Minimum direct gaps calculated for crystals of space group P3m1

Using VASP with MN15, we calculated the minimum direct gaps of 7 crystals of space group P3m1. The table summarizes the values. Before these calculations, the structures were relaxed with r2SCAN. Unlike the other columns, the mean atomic mass comes from the formula alone, not from the calculations. Whether all of these crystals can be made is not something these calculations can tell. Some of them are known only on paper.

| crystal | minimum direct gap (eV) | mean atomic mass (u) |
|---|---|---|
| GaAlN2 | 5.99 | 31.18 |
| Mg2SeS | 5.06 | 39.91 |
| Si5Ge | 3.34 | 35.51 |
| AlGaIn4P6 | 2.95 | 61.82 |
| AlGaIn4N6 | 2.81 | 53.34 |
| Si5Sn | 2.21 | 43.19 |
| AlGaIn4As6 | 1.82 | 83.79 |

- Of the crystals in the table, GaAlN2 has the largest minimum direct gap, at 5.99 eV, and AlGaIn4As6 has the smallest, at 1.82 eV.
- The minimum direct gap and the mean atomic mass mostly move in opposite directions. A crystal with a larger minimum direct gap usually has a lower mean atomic mass.
- Comparing AlGaIn4P6 with Si5Sn shows an exception. The minimum direct gap of AlGaIn4P6 is larger (2.95 eV against 2.21 eV), while its mean atomic mass is higher (61.82 u against 43.19 u).
- Moving one element down its group does not change the minimum direct gap in one direction here: AlGaIn4N6 2.81 eV, AlGaIn4P6 2.95 eV, AlGaIn4As6 1.82 eV.
- Of the crystals in the table, 3 contain indium. Their mean minimum direct gap is 2.53 eV, while the remaining crystals average 4.15 eV.